The effective hole mass and band gap of 7 crystals of three elements were computed at the PBE level with CP2K. The table below collects the results. Structural relaxation had been done earlier with r2SCAN, and those structures were used as input. The mean atomic mass followed from the formula and was not part of the calculated results.

| crystal | structure | hole mass (mₑ) | mean atomic mass (u) | band gap (eV) |
|---|---|---|---|---|
| LiTaN2 | R-3m | 0.39 | 54 | 1.48 |
| SiGe3O8 | P2 | 0.93 | 31 | 2.52 |
| GaInP2 | Cm | 0.17 | 62 | 0.56 |
| Al6As5P | Pm | 0.26 | 47 | 1.44 |
| ZnHgS2 | P6_3mc | 0.17 | 83 | 0.39 |
| LuTaO4 | P-4m2 | 1.39 | 70 | 2.13 |
| TaAgN2 | R-3m | 0.36 | 79 | 0.95 |

A larger effective hole mass generally went together with a larger band gap. Against this tendency, the band gap of LuTaO4 (2.13 eV) was smaller than that of SiGe3O8 (2.52 eV), even though its effective hole mass was larger (1.39 mₑ against 0.93 mₑ).